**Band gap and shear modulus of crystals of space group Imm2 that contain nitrogen**

Below are the band gap and shear modulus of 8 crystals of space group Imm2 that contain nitrogen. The values are results of r2SCAN calculations carried out with the unnamed plane-wave code. Unlike the other columns, the mean atomic mass is not calculated but taken from the formula.

```
crystal   band gap (eV)  mean atomic mass (u)  shear modulus (GPa)
In5AsP3N          0.200                    76                 34.6
TiSnP2N6          1.214                    31                 44.8
Al5AsP3N          1.586                    32                 55.9
Ga5AsP3N          0.873                    53                 59.9
VMoN2             0.000                    44                239.0
VWN2              0.000                    66                247.3
TaVN2             0.000                    65                255.3
TaNbN2            0.000                    75                257.2
```

Crystals with a larger band gap mostly have a lower shear modulus. The trend is broken by Al5AsP3N and In5AsP3N. With 1.586 eV, Al5AsP3N has a larger band gap than In5AsP3N with 0.200 eV, but the shear modulus of Al5AsP3N (55.9 GPa) is higher than that of In5AsP3N (34.6 GPa).

For Al5AsP3N 55.9 GPa, Ga5AsP3N 59.9 GPa, In5AsP3N 34.6 GPa, where only one element changes down its group, the shear modulus rises at some steps and falls at others. With 257.2 GPa, TaNbN2 has the highest shear modulus in the table, while In5AsP3N has the lowest, 34.6 GPa.